**Calculated change in volume per atom and substitution energy for point defects in crystals that contain silicon**

This section looks at 10 point defects in crystals that contain silicon. For each of them, the change in volume per atom and substitution energy were calculated with PET-OMAD-S, using UPET 0.3.1.

| crystal | crystal structure | defect | change in volume (%) | substitution energy (eV) |
|---|---|---|---|---|
| NaAlSi | P4/nmm | Sn-doped, cell of 24 atoms | 3.010 | 0.90 |
| SiGeSn | P3m1 | Tl-doped, cell of 24 atoms | 0.149 | 0.82 |
| Si3Ge7 | R3m | B-doped, cell of 30 atoms | −2.963 | 0.69 |
| LiRh2Si2 | P4/mbm | Ge-doped, cell of 30 atoms | 0.732 | 0.65 |
| Si6SnC | R3m | Sb-doped, cell of 32 atoms | 0.074 | 0.32 |
| Hf2SiAs3 | P-4m2 | Ge-doped, cell of 24 atoms | −0.132 | 0.32 |
| Si5C | C2/m | As-doped, cell of 24 atoms | 0.519 | 0.28 |
| SiGe3 | P-6m2 | P-doped, cell of 32 atoms | −0.574 | 0.26 |
| Si3C | R3m | Al-doped, cell of 28 atoms | 0.557 | −0.84 |
| Si3GeO8 | P2/m | Al-doped, cell of 48 atoms | −0.039 | −2.67 |

Looking at the change in volume per atom, the two ends of the range are Sn-doped NaAlSi with 3.010 % and B-doped Si3Ge7 with −2.963 %. Comparing the change in volume per atom with the substitution energy does not show a clear pattern in this table. The 4 crystals that contain germanium have a mean change in volume per atom of −0.857 %, while the others have a mean change in volume per atom of 0.793 %.

All defects considered here are neutral. Their energies refer to atoms exchanged with the pure elements.